The formation energy and volume per atom of crystals that contain tin

This table covers 8 crystals that contain tin. For each, the formation energy and volume per atom were computed with PBEsol. VASP 6.6.1 was used.

| crystal | formation energy (eV/atom) | volume per atom (Å³) |
|---|---|---|
| Cs2SrSnCl6 (P4/mmm) | −1.8977 | 34.678 |
| In2CdSnSb4 (Cm) | −0.0253 | 34.507 |
| LaSn2 (Cmmm) | −0.7395 | 27.772 |
| Si5Ge4Sn3 (P3m1) | 0.1063 | 24.197 |
| CdCu2SnSe4 (Ama2) | −0.2833 | 24.120 |
| IrSn (NiAs type) | −0.2318 | 19.217 |
| Sn2CN4 (Aea2) | 0.2392 | 19.033 |
| SrNb2Sn3O9 (P-3m1) | −2.1189 | 15.543 |

At the top of the range in formation energy stands Sn2CN4, with 0.2392 eV/atom. At the bottom stands SrNb2Sn3O9, with −2.1189 eV/atom. The volume per atom and the formation energy are not related in any clear way here. Compare Cs2SrSnCl6 and In2CdSnSb4. Their volume per atom is close (34.678 Å³, 34.507 Å³). Their formation energy clearly differs (−1.8977 eV/atom, −0.0253 eV/atom).